The table below collects the maximum atomic spin moments for 17 crystals of space group Pmm2, computed with r2SCAN+rVV10 in VASP. One thing to keep in mind is that the structures were relaxed beforehand with a different method, rev-vdW-DF2. The mean atomic mass column isn't a calculated result, since it simply follows from the formula.

| crystal | max. spin moment of an atom (μB) | mean atomic mass (u) |
|---|---|---|
| AlFeAs2O6 | 3.989 | 33 |
| AlCoAs2O6 | 2.915 | 33 |
| VCrCl2O2 | 2.958 | 34 |
| AlCoSb2O6 | 2.935 | 43 |
| Ni2SBr2O | 0.977 | 54 |
| ZrMnBr2O2 | 4.480 | 56 |
| AlFeBi2O6 | 4.054 | 60 |
| AlCoBi2O6 | 2.977 | 60 |
| Cr2TeBr2O | 3.759 | 68 |
| Cr2PIBr2 | 3.418 | 70 |
| HfMnBr2O2 | 4.480 | 71 |
| Cr2AsIBr2 | 3.402 | 78 |
| Co2SeI2O | 1.712 | 78 |
| TaRuPb2O6 | 0.767 | 79 |
| FeCuTeSe | 3.230 | 81 |
| Cr2SbIBr2 | 3.658 | 85 |
| Cr2BiIBr2 | 3.703 | 100 |

As for maximum atomic spin moment and mean atomic mass, I can't see a clear link between them in these numbers. Similar maximum atomic spin moment doesn't mean similar mean atomic mass, as Cr2TeBr2O (3.759 μB) and Cr2BiIBr2 (3.703 μB) show with a mean atomic mass of 68 u and 100 u respectively.